**Worked example on crystals of space group C222_1: band gap and formation energy**

The values in the table were not taken from experiment but calculated with PBE in CP2K 2026.2: they gave the band gap and formation energy of 10 crystals of space group C222_1. Only the mean atomic mass was independent of the calculations, being fixed by the formula of each crystal.

```
crystal   band gap (eV)  formation energy (eV/atom)  mean atomic mass (u)
AlGaBN3             3.0                       -0.84                  24.9
GaIn2Sb3            0.0                       -0.12                 110.8
AlGaBP3             1.2                       -0.37                  33.4
GaIn2P3             0.7                       -0.28                  65.4
Al3SbAs2            1.3                       -0.38                  58.8
AlPO4               5.4                       -2.59                  20.3
AlGaBAs3            1.1                       -0.17                  55.4
TiSiO4              3.8                       -2.92                  23.3
Y3TaO7              3.7                       -3.48                  50.9
ZrSiO4              4.7                       -3.00                  30.6
```

Reading down the column, we found the largest band gap for AlPO4 (5.4 eV) and the smallest band gap for GaIn2Sb3 (0.0 eV). Crystals with a higher formation energy mostly had a smaller band gap, though the tendency was not strict. Comparing AlPO4 with Y3TaO7 gave a counterexample. The formation energy of AlPO4, -2.59 eV/atom, was higher than that of Y3TaO7, -3.48 eV/atom, whereas its band gap, 5.4 eV, was larger than the 3.7 eV found for Y3TaO7. Averaged over the 4 crystals that contain oxygen, the band gap was 4.4 eV. The remaining crystals averaged 1.2 eV. Whether all of these crystals can actually be made was not settled by the calculations, and some of them exist only on paper.